Listed here are 12 copper-doped crystals that contain titanium with their substitution energy and distance to the site's neighbours, all calculated at the PBEsol level using the unnamed code.

```
crystal	crystal structure	defect	substitution energy (eV)	mean distance to neighbours (Å)
Li4TiNb3	R-3m	Cu-doped, −1% biaxial strain in the (111) plane, cell of 32 atoms	-1.1	2.68
Ti	hcp	Cu-doped, cell of 36 atoms	0.1	2.83
TiAg	P4/nmm	Cu-doped, cell of 32 atoms	0.2	2.84
Ti2PdPt9	P4/mmm	Cu-doped, cell of 24 atoms	0.5	2.71
TiCo2	cubic Laves	Cu-doped, cell of 24 atoms	0.6	2.35
TiAu	P4/nmm	Cu-doped, cell of 32 atoms	0.7	2.93
Ti2MnFeO6	R3	Cu-doped, cell of 40 atoms	1.2	2.18
Ti2Pt2SiGe	P-4m2	Cu-doped, cell of 24 atoms	2.5	2.49
ZrHfTi2S8	Pm	Cu-doped, cell of 24 atoms	5.0	2.61
MgTi2O5	Cmcm	Cu-doped, cell of 48 atoms	5.3	2.11
PbTiO3	P4mm	Cu-doped, cell of 40 atoms	9.8	1.95
TiO2	I4_1/amd	Cu-doped, cell of 54 atoms	10.1	1.92
```

The substitution energy generally runs against the distance to the site's neighbours: where one is larger, the other is usually lower. Compare Cu-doped TiAu and Cu-doped Li4TiNb3: 2.93 Å against 2.68 Å for the distance to the site's neighbours, but 0.7 eV against −1.1 eV for the substitution energy, so the substitution energy of Cu-doped TiAu is higher despite its larger distance to the site's neighbours. A second case of this kind involves Cu-doped ZrHfTi2S8 and Cu-doped TiCo2: with a distance to the site's neighbours of 2.61 Å against 2.35 Å, Cu-doped ZrHfTi2S8 has the larger distance to the site's neighbours of the two, but a substitution energy of 5.0 eV, which is higher than the 0.6 eV found for Cu-doped TiCo2. The largest distance to the site's neighbours belongs to Cu-doped TiAu (2.93 Å), the smallest distance to the site's neighbours to Cu-doped TiO2 (1.92 Å). Only neutral defects are considered, and atoms are exchanged with the pure elements.